The 14 indium-doped crystals considered here were each calculated with PBEsol, using GPAW, and their distance to the site's neighbours, substitution energy, change in volume per atom and density of states near the Fermi level are collected in the table.

```json
[
  {"crystal": "GaBi", "crystal structure": "zinc blende", "defect": "In-doped, cell of 32 atoms", "mean distance to neighbours (Å)": 2.874, "substitution energy (eV)": 0.09, "change in volume (%)": 1.1, "DOS within 0.4 eV of the Fermi level (states/eV per atom)": 0.106},
  {"crystal": "CaGe2", "crystal structure": "P6_3mc", "defect": "In-doped, cell of 24 atoms", "mean distance to neighbours (Å)": 2.635, "substitution energy (eV)": 0.30, "change in volume (%)": 1.6, "DOS within 0.4 eV of the Fermi level (states/eV per atom)": 0.122},
  {"crystal": "SiGe3Sn2", "crystal structure": "P3m1", "defect": "In-doped, cell of 24 atoms", "mean distance to neighbours (Å)": 2.576, "substitution energy (eV)": 0.32, "change in volume (%)": -0.2, "DOS within 0.4 eV of the Fermi level (states/eV per atom)": 0.148},
  {"crystal": "Ge4SnC", "crystal structure": "P3m1", "defect": "In-doped, cell of 24 atoms", "mean distance to neighbours (Å)": 2.579, "substitution energy (eV)": -0.07, "change in volume (%)": -0.9, "DOS within 0.4 eV of the Fermi level (states/eV per atom)": 0.199},
  {"crystal": "CdSnSe2", "crystal structure": "P4/mmm", "defect": "In-doped, cell of 32 atoms", "mean distance to neighbours (Å)": 2.977, "substitution energy (eV)": -0.05, "change in volume (%)": 0.7, "DOS within 0.4 eV of the Fermi level (states/eV per atom)": 0.207},
  {"crystal": "Au", "crystal structure": "hcp", "defect": "In-doped, cell of 36 atoms", "mean distance to neighbours (Å)": 2.910, "substitution energy (eV)": -0.97, "change in volume (%)": 0.3, "DOS within 0.4 eV of the Fermi level (states/eV per atom)": 0.304},
  {"crystal": "ZnAl2", "crystal structure": "P-3m1", "defect": "In-doped, cell of 24 atoms", "mean distance to neighbours (Å)": 2.903, "substitution energy (eV)": 0.70, "change in volume (%)": 2.5, "DOS within 0.4 eV of the Fermi level (states/eV per atom)": 0.381},
  {"crystal": "YSi2", "crystal structure": "P6/mmm", "defect": "In-doped, cell of 24 atoms", "mean distance to neighbours (Å)": 2.524, "substitution energy (eV)": 0.61, "change in volume (%)": 2.4, "DOS within 0.4 eV of the Fermi level (states/eV per atom)": 0.491},
  {"crystal": "MgGaNi2", "crystal structure": "Heusler", "defect": "In-doped, cell of 32 atoms", "mean distance to neighbours (Å)": 2.551, "substitution energy (eV)": 0.31, "change in volume (%)": 1.0, "DOS within 0.4 eV of the Fermi level (states/eV per atom)": 0.572},
  {"crystal": "MoSiC2", "crystal structure": "P-4m2", "defect": "In-doped, cell of 32 atoms", "mean distance to neighbours (Å)": 2.213, "substitution energy (eV)": -0.01, "change in volume (%)": 1.2, "DOS within 0.4 eV of the Fermi level (states/eV per atom)": 0.576},
  {"crystal": "TiSi", "crystal structure": "Cmmm", "defect": "In-doped, +0.8% biaxial strain in the (010) plane, cell of 32 atoms", "mean distance to neighbours (Å)": 2.807, "substitution energy (eV)": 1.33, "change in volume (%)": 1.5, "DOS within 0.4 eV of the Fermi level (states/eV per atom)": 0.615},
  {"crystal": "Mo5SiB2", "crystal structure": "I4/mcm", "defect": "In-doped, cell of 32 atoms", "mean distance to neighbours (Å)": 2.695, "substitution energy (eV)": 3.30, "change in volume (%)": 2.2, "DOS within 0.4 eV of the Fermi level (states/eV per atom)": 0.630},
  {"crystal": "Ti2SiGe", "crystal structure": "Pmmm", "defect": "In-doped, cell of 32 atoms", "mean distance to neighbours (Å)": 2.823, "substitution energy (eV)": 1.16, "change in volume (%)": 1.1, "DOS within 0.4 eV of the Fermi level (states/eV per atom)": 0.644},
  {"crystal": "Y5Si3", "crystal structure": "P6_3/mcm", "defect": "In-doped, cell of 32 atoms", "mean distance to neighbours (Å)": 3.225, "substitution energy (eV)": 1.03, "change in volume (%)": 1.5, "DOS within 0.4 eV of the Fermi level (states/eV per atom)": 0.706}
]
```

On the whole, a higher substitution energy is accompanied by a higher density of states near the Fermi level. In-doped GaBi and In-doped Au go against this tendency. In-doped GaBi has the higher substitution energy of the two (0.09 eV against −0.97 eV). Yet its density of states near the Fermi level is lower: 0.106 states/eV per atom against 0.304 states/eV per atom. The comparison of In-doped SiGe3Sn2 with In-doped MoSiC2 gives a further exception. With 0.32 eV, the substitution energy of In-doped SiGe3Sn2 is higher than the −0.01 eV of In-doped MoSiC2, whereas the density of states near the Fermi level of In-doped SiGe3Sn2, at 0.148 states/eV per atom, is lower than that of In-doped MoSiC2, at 0.576 states/eV per atom. Taking separately the 3 crystals that contain tin, one finds a mean density of states near the Fermi level of 0.185 states/eV per atom for them and of 0.468 states/eV per atom for the rest. The highest density of states near the Fermi level in the table belongs to In-doped Y5Si3, with 0.706 states/eV per atom. At the other end of the range lies In-doped GaBi, with 0.106 states/eV per atom.